# Films that contain sulfur: calculated band gap, electron affinity and ionisation energy

For 13 films that contain sulfur, we calculated the band gap, electron affinity and ionisation energy using r2SCAN as implemented in VASP, and the results are collected here. All structures had been relaxed with PBEsol before these calculations.

```
crystal,crystal structure,film,band gap (eV),electron affinity (eV),ionisation energy (eV)
Al2S3(0001),R-3c,5.4 Å,2.4,3.80,6.2
Na3PTeS3(001),–,"14 Å, Te at the surface",2.0,3.88,5.9
Mg3TeSeS(11-20),P3m1,6.4 Å,2.9,2.94,5.9
Ag2GeS3(100),Cmc2_1,5.8 Å,1.9,3.99,5.8
Hg5Se4S(11-20),R3m,4.3 Å,1.4,4.13,5.5
MgHg2Te2S(100),Imm2,8.9 Å,0.9,4.60,5.5
SnS(010),Pnma,4.0 Å,1.5,3.87,5.3
KGdS2(11-20),R-3m,4.0 Å,3.2,2.06,5.3
MgCd3S4(010),P2_1/m,9.5 Å,0.3,4.69,5.0
Bi4Te3S3(010),Cm,8.4 Å,1.1,3.91,5.0
CoSbS(100),Pmn2_1,3.6 Å,0.3,4.62,4.9
KHS(110),P2_1/m,9.5 Å,3.9,0.94,4.8
SrS(001),rock salt,9.0 Å,2.9,1.78,4.7
```

In this set, the electron affinity spans 0.94 eV (KHS(110)) to 4.69 eV (MgCd3S4(010)). Crystals with a larger electron affinity tend to have a smaller band gap. For Na3PTeS3(001) and SnS(010) the pattern is reversed: Na3PTeS3(001) leads in electron affinity (3.88 eV against 3.87 eV), yet its band gap is larger (2.0 eV against 1.5 eV).